## Computed ionisation energy and band gap for a set of films with (001) faces that contain silicon

The table below lists the ionisation energy and band gap of 6 films with (001) faces that contain silicon. All values were calculated with LDA using VASP. The crystal structures were relaxed beforehand with PBEsol, a different method from the one used for these values.

| crystal | crystal structure | film | ionisation energy (eV) | band gap (eV) |
|---|---|---|---|---|
| ZrSiO4(001) | I4_1/a | 5.2 Å | 7.7 | 4.1 |
| Si3GeO8(001) | Immm | 9.1 Å | 7.8 | 2.1 |
| Si(001) | diamond | 5.4 Å, H-capped | 5.5 | 1.9 |
| SiGe(001) | Pmma | 11.1 Å, H-capped | 4.9 | 1.0 |
| SiGeO4(001) | P-42_1m | 11.2 Å | 6.8 | 0.9 |
| CaMgSi(001) | Pnma | 4.1 Å | 2.8 | 0.4 |

Crystals with a larger band gap tend to have a higher ionisation energy as well. ZrSiO4(001) and Si3GeO8(001) are one example that goes against this tendency. ZrSiO4(001) has the larger band gap (4.1 eV against 2.1 eV), but its ionisation energy is lower: 7.7 eV against 7.8 eV. Among the crystals in the table, ZrSiO4(001) has the largest band gap (4.1 eV), and CaMgSi(001) has the smallest band gap (0.4 eV).